This report covers 11 crystals of four elements. Their transverse speed of sound and mean nearest-neighbour distance were obtained from PET-OMAD-S calculations carried out in UPET and are given in the following table.

```
crystal      structure  transverse speed of sound (km/s)  mean nearest-neighbour distance (Å)
K4Mg4Sb3P         I4mm                             2.213                               3.0011
Cd2Pb6Se5S3         Pm                             1.632                               2.9099
Ba3SrLi4P4        C2/m                             2.808                               2.7893
NaTlSb2S4         C2/m                             1.903                               2.6931
YSc3Ni4Bi4       P-43m                             2.514                               2.6789
Al7InSb7As          Cm                             2.506                               2.6122
Al2Ga2InAs5       Imm2                             2.621                               2.4775
Al2Ga2InAs5         Cm                             2.636                               2.4706
Ga7SbAs5P          R3m                             2.625                               2.4428
Hf4Ti2C3N3          Pm                             3.923                               2.1951
HfAg2MoO6          R-3                             2.798                               2.0183
```

The transverse speed of sound ranges from 1.632 km/s for Cd2Pb6Se5S3 to 3.923 km/s for Hf4Ti2C3N3. The table shows a tendency for the mean nearest-neighbour distance to decrease as the transverse speed of sound increases, though not without exceptions. This does not hold for Ba3SrLi4P4 and Al2Ga2InAs5 (Imm2). The transverse speed of sound is 2.808 km/s for Ba3SrLi4P4 and 2.621 km/s for Al2Ga2InAs5 (Imm2), while the mean nearest-neighbour distance is 2.7893 Å and 2.4775 Å, so the mean nearest-neighbour distance of Ba3SrLi4P4 is larger. Although the transverse speed of sound of Ba3SrLi4P4 (2.808 km/s) is close to that of HfAg2MoO6 (2.798 km/s), their mean nearest-neighbour distances differ markedly, at 2.7893 Å and 2.0183 Å.

It should be stated that calculations of this kind do not establish whether all of these crystals can be made, and some of them exist only on paper.